**Computed electron affinity, ionisation energy and band gap for films with (001) faces**

Below are 7 films with (001) faces. The columns give their electron affinity, ionisation energy and band gap. These values come from PW91 calculations in VASP. The structures used here come from a relaxation with PBEsol.

\begin{tabular}{lrrrrr}
\hline
crystal & crystal structure & film & electron affinity (eV) & ionisation energy (eV) & band gap (eV) \\
\hline
SrNiO2(001) & Cmcm & 7.4 Å & 3.21 & 3.432 & 0.22 \\
ZrHfO4(001) & P2\_1 & 10.5 Å & 1.60 & 3.831 & 2.23 \\
LiAlO2(001) & P4\_12\_12 & 9.4 Å & 2.52 & 6.371 & 3.85 \\
SiGeN2O(001) & P2\_1 & 9.6 Å & 3.86 & 6.528 & 2.67 \\
YNbO4(001) & P2/c & 13.1 Å & 3.92 & 7.241 & 3.32 \\
SiO2(001) & P4\_12\_12 & 8.8 Å & 4.45 & 8.137 & 3.68 \\
AlNO4(001) & P2\_1 & 7.9 Å & 6.51 & 8.270 & 1.76 \\
\hline
\end{tabular}

The electron affinity ranges from 1.60 eV to 6.51 eV. The low end is ZrHfO4(001). The high end is AlNO4(001). The electron affinity mostly grows with the ionisation energy. A few crystals may break this pattern. An exception: ZrHfO4(001) has an ionisation energy of 3.831 eV, above the 3.432 eV of SrNiO2(001). Its electron affinity, 1.60 eV, is smaller than the 3.21 eV of SrNiO2(001). Compare SiO2(001) with AlNO4(001). Their ionisation energies are close, 8.137 eV and 8.270 eV. Their electron affinities are not, 4.45 eV and 6.51 eV.